### Crystals of four elements and their calculated maximum zone-centre phonon frequency without LO shift, volume per atom and bulk modulus

For 6 crystals of four elements, the maximum zone-centre phonon frequency without LO shift, volume per atom and bulk modulus were obtained from PBE+D3 calculations in CP2K and are collected in the following table.

| crystal | max. phonon at Γ, no LO shift (cm⁻¹) | volume per atom (Å³) | bulk modulus (GPa) |
|---|---|---|---|
| Ag2PbAsI (P3m1) | 185 | 27.921 | 34 |
| Hg3TeSeS (P3m1) | 236 | 30.174 | 46 |
| Cd4Hg2Se5S (P3m1) | 255 | 28.622 | 49 |
| InBPN (P-6m2) | 733 | 18.098 | 64 |
| In2Ag4SnSb (Pmm2) | 155 | 21.971 | 65 |
| ZnSnSeC (I2_12_12_1) | 568 | 19.725 | 78 |

Crystals with a larger volume per atom tend to have a lower bulk modulus. Contrary to this tendency, Hg3TeSeS has a larger volume per atom than Ag2PbAsI (30.174 Å³ against 27.921 Å³), while its bulk modulus is higher (46 GPa against 34 GPa). The volume per atom ranges from 18.098 Å³ for InBPN to 30.174 Å³ for Hg3TeSeS.